Below, 7 tantalum-doped crystals are listed together with their maximum atomic spin moment, gap between filled and empty levels, change in volume per atom and distance to the site's neighbours. All values were computed in the unnamed code with r2SCAN+rVV10.

| crystal | crystal structure | defect | max. spin moment of an atom (μB) | gap between filled and empty levels (eV) | change in volume (%) | mean distance to neighbours (Å) |
|---|---|---|---|---|---|---|
| TiSi2O6 | C222 | Ta-doped, cell of 36 atoms | 0.3 | 1.522 | 0.5 | 1.90 |
| InSe | R3m | Ta-doped, cell of 28 atoms | 1.1 | 0.376 | -0.7 | 2.58 |
| InP | wurtzite | Ta-doped, cell of 36 atoms | 0.9 | 0.236 | -0.4 | 2.45 |
| Mo4Te4Se3S | P3m1 | Ta-doped, cell of 48 atoms | 0.2 | 0.034 | 0.5 | 2.75 |
| Cu2ZnSnS4 | I-4 | Ta-doped, cell of 32 atoms | 0.5 | 0.000 | -0.7 | 2.34 |
| ZnTe | zinc blende | Ta-doped, cell of 32 atoms | 1.6 | 0.000 | 1.2 | 2.72 |
| CaF2 | fluorite | Ta-doped, cell of 24 atoms | 0.7 | 0.000 | -1.4 | 2.29 |

The maximum atomic spin moment ranges from 0.2 μB for Ta-doped Mo4Te4Se3S to 1.6 μB for Ta-doped ZnTe. Within this set, the maximum atomic spin moment gives no useful indication of the distance to the site's neighbours.